# Calculated elastic constant C44, shear modulus, volume per atom and bulk modulus of crystals that contain antimony

Using SevenNet-l3i5 as implemented in SevenNet, we obtain the elastic constant C44, shear modulus, volume per atom and bulk modulus of 7 crystals that contain antimony, shown in the table. These calculations leave open whether all the crystals can be made, since some of them are known only from theory.

\begin{tabular}{lrrrrr}
\hline
crystal & structure & C44 (GPa) & shear modulus (GPa) & volume per atom (Å³) & bulk modulus (GPa) \\
\hline
ZrCrSb2 & P-3m1 & 65 & 28.8 & 22.7 & 62 \\
TiCrCoNiSb2 & R3m & 47 & 43.8 & 17.2 & 119 \\
ZnPbSb4O12 & P-31m & 31 & 42.2 & 13.7 & 101 \\
Al4SbAs2P & R3m & 26 & 29.0 & 24.4 & 62 \\
Al3InSb3As & R3m & 15 & 17.0 & 30.1 & 47 \\
GeSb2Te2Se2 & R-3m & 12 & 12.3 & 27.9 & 49 \\
Li4CuAgSb2 & R3m & 11 & 12.6 & 17.2 & 48 \\
\hline
\end{tabular}

The data show a broad trend in which the elastic constant C44 is higher where the shear modulus is higher. The tendency does not hold for ZnPbSb4O12 and ZrCrSb2. With a shear modulus of 42.2 GPa, ZnPbSb4O12 exceeds ZrCrSb2 (28.8 GPa) in this respect, but its elastic constant C44 of 31 GPa is lower than that of ZrCrSb2, which is 65 GPa. Although the shear modulus of ZrCrSb2 (28.8 GPa) is close to that of Al4SbAs2P (29.0 GPa), the two differ clearly in elastic constant C44, with 65 GPa and 26 GPa.